Listed below are 8 crystals that contain nickel together with their densities of states near the Fermi level. The values come from PBE calculations performed in SIESTA 5.4.2. All calculations start from structures relaxed with PBEsol. The mean atomic mass given in the table is derived from the composition alone.

| crystal | structure | mean atomic mass (u) | DOS within 0.2 eV of the Fermi level (states/eV per atom) |
|---|---|---|---|
| In2Ni2Au | P3m1 | 108.8 | 0.526 |
| NiAg2Sn | Pmn2_1 | 98.3 | 0.470 |
| InNi | P6/mmm | 86.8 | 0.477 |
| Ni3PtSi3Ge | Pm | 66.0 | 0.295 |
| Al2NiCu | P2/m | 44.1 | 0.360 |
| Co3NiSi4 | R3 | 43.5 | 0.392 |
| CoNiSi2 | P2_1 | 43.4 | 0.404 |
| Al4Ni3 | R-3m | 40.6 | 0.573 |

The highest density of states near the Fermi level in the table belongs to Al4Ni3 (0.573 states/eV per atom), and the lowest to Ni3PtSi3Ge (0.295 states/eV per atom). In this set of crystals, the density of states near the Fermi level shows no clear dependence on the mean atomic mass. For the 3 entries that contain silicon, the density of states near the Fermi level averages 0.364 states/eV per atom. The corresponding mean for the other entries is 0.481 states/eV per atom.